Crystals that contain cobalt: degree of spin polarisation near the Fermi level and net spin moment per atom

Given: the degree of spin polarisation near the Fermi level and net spin moment per atom of 7 crystals that contain cobalt, as calculated with PBEsol in FLEUR.

\begin{tabular}{lrr}
\hline
crystal & degree of spin polarisation (\%) & net moment per atom (μB) \\
\hline
CoNiCu (P3m1) & 66.56 & 0.70 \\
CoNi (P2/m) & 72.04 & 1.13 \\
CoRu3 (Pmm2) & 1.87 & 0.11 \\
CoNiPt2 (Cmmm) & 58.85 & 0.83 \\
Co3Ag2 (R-3m) & 65.59 & 1.01 \\
In2CoNi (P4/mmm) & 2.80 & 0.18 \\
MnCoNi3Pd3 (P-4m2) & 67.75 & 1.06 \\
\hline
\end{tabular}

As a tendency, the degree of spin polarisation near the Fermi level is higher where the net spin moment per atom is larger. An exception: CoNiPt2 has a larger net spin moment per atom than CoNiCu (0.83 μB against 0.70 μB), and still its degree of spin polarisation near the Fermi level of 58.85 % is lower than that of CoNiCu, 66.56 %.